The table below lists the layer spacing and energy above the bulk of 13 sheets that contain chlorine. All values were calculated with SevenNet-0+D3(BJ) in SevenNet.

```
crystal	form	layer spacing (Å)	energy above the bulk (J/m²)
CuSbPCl	2 layers	7.1130	0.615
Cu2WP2Cl2	3 layers	5.2862	0.457
BiClO	2 layers	7.4113	0.423
Bi2BrClO2	2 layers	7.8050	0.378
NbS2Cl2	2 layers	6.0104	0.341
NbSbN2Cl2	2 layers	9.5670	0.328
LuTlAsCl	2 layers	7.9262	0.301
ZrNCl	2 layers	9.2347	0.282
BiTeCl	4 layers	6.3320	0.261
Cd2PCl	2 layers	7.0874	0.246
CuCl2	4 layers	5.6956	0.210
MgZnCl4	4 layers	5.9198	0.186
Al2PCl	2 layers	10.8346	0.140
```

At 0.615 J/m², the energy above the bulk of CuSbPCl is the highest in the table. At the other end stands Al2PCl, with 0.140 J/m². In these data, the energy above the bulk and the layer spacing appear unrelated. The 3 crystals that contain copper have a mean energy above the bulk of 0.427 J/m². The others average 0.289 J/m².